### Table of volume per atom and Debye temperature for crystals that contain niobium

Below are 15 crystals that contain niobium with their volume per atom and Debye temperature. All values were calculated with PET-MAD-S 1.6 using UPET 0.3.1.

```json
[
  {"crystal": "K6TaNbSe8", "structure": "R3", "volume per atom (Å³)": 32.588, "elastic Debye temperature (K)": 142.32},
  {"crystal": "TaNb", "structure": "P4/mmm", "volume per atom (Å³)": 18.188, "elastic Debye temperature (K)": 168.25},
  {"crystal": "NbAuGeC", "structure": "R3m", "volume per atom (Å³)": 17.842, "elastic Debye temperature (K)": 191.10},
  {"crystal": "Nb12Bi3Sb", "structure": "Fm-3", "volume per atom (Å³)": 19.004, "elastic Debye temperature (K)": 345.47},
  {"crystal": "NbMo4", "structure": "Fmmm", "volume per atom (Å³)": 16.190, "elastic Debye temperature (K)": 391.13},
  {"crystal": "NbAlRu", "structure": "Amm2", "volume per atom (Å³)": 15.456, "elastic Debye temperature (K)": 404.72},
  {"crystal": "Nb6C2N", "structure": "P312", "volume per atom (Å³)": 13.953, "elastic Debye temperature (K)": 411.66},
  {"crystal": "TaNbAsP", "structure": "Pc", "volume per atom (Å³)": 16.662, "elastic Debye temperature (K)": 417.23},
  {"crystal": "Nb3Ga3N8", "structure": "Pm", "volume per atom (Å³)": 13.886, "elastic Debye temperature (K)": 436.02},
  {"crystal": "TaNb3AsP3", "structure": "Cm", "volume per atom (Å³)": 16.318, "elastic Debye temperature (K)": 455.35},
  {"crystal": "Nb2AsP", "structure": "Imm2", "volume per atom (Å³)": 16.762, "elastic Debye temperature (K)": 463.59},
  {"crystal": "Ta3NbC4", "structure": "Cmmm", "volume per atom (Å³)": 11.140, "elastic Debye temperature (K)": 484.74},
  {"crystal": "TiNbCN", "structure": "P-6m2", "volume per atom (Å³)": 12.287, "elastic Debye temperature (K)": 583.40},
  {"crystal": "TiNbAl6", "structure": "Cmmm", "volume per atom (Å³)": 15.668, "elastic Debye temperature (K)": 634.32},
  {"crystal": "Nb2V2N5", "structure": "Cm", "volume per atom (Å³)": 10.317, "elastic Debye temperature (K)": 697.41}
]
```

On the whole, a larger volume per atom goes along with a lower Debye temperature in this table. Not every pair fits. The volume per atom of Nb2AsP is larger than that of NbAlRu (16.762 Å³ against 15.456 Å³), and still the Debye temperature of Nb2AsP is higher (463.59 K against 404.72 K). For the 4 crystals that contain nitrogen, the mean Debye temperature comes to 532.12 K. The remaining crystals average 372.57 K. At 697.41 K, the Debye temperature of Nb2V2N5 is the highest Debye temperature here. The lowest Debye temperature is that of K6TaNbSe8, at 142.32 K. NbAlRu and TiNbAl6 have nearly the same volume per atom (15.456 Å³ and 15.668 Å³), but clearly different values of Debye temperature: 404.72 K and 634.32 K.

Whether every one of these crystals can be made is not something these calculations show. A few exist only on paper.